## Films with (10-10) faces compared by mean nearest-neighbour distance, surface energy and maximum atomic spin moment

The table below lists the calculated mean nearest-neighbour distance, surface energy and maximum atomic spin moment of 8 films with (10-10) faces. All values were obtained with PBE in GPAW 26.7.0.

| crystal | crystal structure | film | mean nearest-neighbour distance (Å) | surface energy (J/m²) | max. spin moment of an atom (μB) |
|---|---|---|---|---|---|
| FeSi(10-10) | NiAs type | 7.2 Å | 2.33 | 1.6 | 1.1 |
| Fe2Si(10-10) | P-3m1 | 10.2 Å | 2.37 | 2.1 | 2.5 |
| TiCrS2(10-10) | P-3m1 | 8.8 Å | 2.40 | 0.6 | 3.1 |
| NiCu(10-10) | R-3m | 4.4 Å | 2.41 | 1.9 | 0.6 |
| FeGe(10-10) | P6/mmm | 10.0 Å | 2.44 | 1.4 | 2.1 |
| CoRh(10-10) | R-3m | 3.8 Å | 2.47 | 2.2 | 2.0 |
| CrTe(10-10) | NiAs type | 7.2 Å | 2.82 | 0.4 | 3.5 |
| RbMnBr3(10-10) | P6_3/mmc | 19.8 Å | 2.89 | 0.1 | 4.3 |

When the crystals are compared pairwise, the one with the higher surface energy mostly has the smaller maximum atomic spin moment. An exception is found in Fe2Si(10-10) and FeSi(10-10). The surface energy is 2.1 J/m² for Fe2Si(10-10) and 1.6 J/m² for FeSi(10-10), so Fe2Si(10-10) has the higher surface energy, while its maximum atomic spin moment, 2.5 μB, is larger than that of FeSi(10-10), 1.1 μB.